### Calculated band gaps of crystals that contain germanium

Below you will find 6 crystals that contain germanium. Their band gaps were computed with MS1 in VASP 6.6.1. We list the mean atomic mass for reference. It is obtained from the formula alone.

```
crystal   structure  band gap (eV)  mean atomic mass (u)
SiGeN2O        P2_1            4.4                  28.9
Sc2Ge2O7       C2/m            4.9                  31.6
GeO2         rutile            2.2                  34.9
GePbAs2       I-42d            0.0                 107.4
Ca3GeO        Pm-3m            0.3                  41.8
Si3Ge3N8         Cc            3.8                  29.6
```

Among these crystals, Sc2Ge2O7 has the largest band gap (4.9 eV) and GePbAs2 the smallest (0.0 eV). On the whole, a larger band gap goes with a lower mean atomic mass in this table. Expect some exceptions. An example that breaks the pattern: Sc2Ge2O7 (band gap 4.9 eV, mean atomic mass 31.6 u) and SiGeN2O (band gap 4.4 eV, mean atomic mass 28.9 u). Although the band gap of Sc2Ge2O7 is larger, its mean atomic mass is higher.